For 6 crystals that contain strontium, volume per atom and density were calculated with r2SCAN using the unnamed code and are tabulated below. The mean atomic mass requires no calculation, only the formula.

\begin{tabular}{lrrrr}
\hline
crystal & structure & volume per atom (Å³) & mean atomic mass (u) & density (g/cm³) \\
\hline
SrAlSiH & P3m1 & 19.1 & 36 & 3.1 \\
SrCaSb & I4/mmm & 34.6 & 83 & 4.0 \\
Sr2H3Se6N & P-62m & 22.0 & 56 & 4.2 \\
SrNiSO2 & Cmcm & 15.1 & 42 & 4.6 \\
Sr3Zr2RuO9 & P4/mmm & 13.6 & 46 & 5.6 \\
Sr2HfTiO6 & Pmm2 & 13.1 & 50 & 6.3 \\
\hline
\end{tabular}

A larger volume per atom tends to go with a lower density, with some exceptions. SrCaSb is an exception: its volume per atom is larger than that of SrAlSiH (34.6 Å³ against 19.1 Å³), yet its density is higher (4.0 g/cm³ against 3.1 g/cm³).

Despite a larger volume per atom, SrCaSb is denser than SrAlSiH. Its atoms weigh 83 u on average, those of SrAlSiH 36 u, and this explains the difference. Averaged over the 3 crystals that contain oxygen, the volume per atom is 13.9 Å³. Over the others it is 25.2 Å³. At 34.6 Å³, the volume per atom of SrCaSb is the largest volume per atom in the table. At 13.1 Å³, that of Sr2HfTiO6 is the smallest volume per atom.